## Single layers and their energy above the bulk, mean nearest-neighbour distance and band gap

Below, the table shows the energy above the bulk, mean nearest-neighbour distance and band gap of 7 single layers, as we calculate them with PBE+D4 in CP2K 2026.2.

```
crystal	energy above the bulk (J/m²)	mean nearest-neighbour distance (Å)	band gap (eV)
In2Te3	0.5	2.9370	0.000
Bi2SbAsTe5Se	0.5	2.9556	0.586
Bi2Sb2Te3Se3	0.4	2.9235	0.386
InSbSe3	0.4	2.7774	0.776
Ga2TeSe	0.4	2.5100	1.241
Hg2PBr	0.3	2.5863	0.000
CdCl2	0.2	2.6603	3.987
```

The largest mean nearest-neighbour distance we find is that of Bi2SbAsTe5Se, 2.9556 Å, and the smallest mean nearest-neighbour distance is that of Ga2TeSe, 2.5100 Å. The energy above the bulk and the mean nearest-neighbour distance mostly rise together: a higher energy above the bulk usually comes with a larger mean nearest-neighbour distance. The trend breaks for Ga2TeSe and CdCl2. Although the energy above the bulk of Ga2TeSe is higher (0.4 J/m², compared with 0.2 J/m² for CdCl2), the mean nearest-neighbour distance of Ga2TeSe is smaller (2.5100 Å, compared with 2.6603 Å).